# Films that contain oxygen and their surface energy, band gap and electron affinity

The calculations cover 11 films that contain oxygen. They were run with PBEsol in the unnamed plane-wave code. The table collects the resulting surface energy, band gap and electron affinity.

```
crystal          crystal structure    film  surface energy (J/m²)  band gap (eV)  electron affinity (eV)
Mg3Zn2O5(110)               I4/mmm   6.4 Å                    0.9           2.18                     2.8
ZrO2(101)                 P4_2/nmc  14.7 Å                    1.2           3.61                     3.2
HfSiO4(100)                 Pmn2_1   4.5 Å                    1.6           2.98                     3.5
YTaO4(100)                    P2_1   5.1 Å                    1.2           2.97                     3.8
Cu2O(111)                    Pn-3m  12.2 Å                    0.9           0.51                     4.3
TiO2(110)                 I4_1/amd   9.3 Å                    1.3           2.27                     4.5
Ag2O(111)                    Pn-3m   8.1 Å                    0.6           0.57                     4.6
AlInCO(11-20)                 P3m1   8.7 Å                    0.3           0.15                     4.7
GaBiTeO6(11-20)               P312   7.8 Å                    1.1           1.96                     5.2
SrBiSbO6(11-20)               P312   8.2 Å                    1.1           1.02                     5.9
HfSnO4(100)                   Cmmm  10.2 Å                    1.1           1.17                     6.1
```

Of all crystals in the table, ZrO2(101) has the largest band gap, at 3.61 eV. The smallest band gap belongs to AlInCO(11-20), at 0.15 eV. Crystals with a higher surface energy mostly have a larger band gap as well. This is a tendency, not a strict rule. An exception appears with SrBiSbO6(11-20) and Mg3Zn2O5(110). Of the two, SrBiSbO6(11-20) has the higher surface energy: 1.1 J/m² versus 0.9 J/m². Its band gap, however, is smaller: 1.02 eV versus 2.18 eV.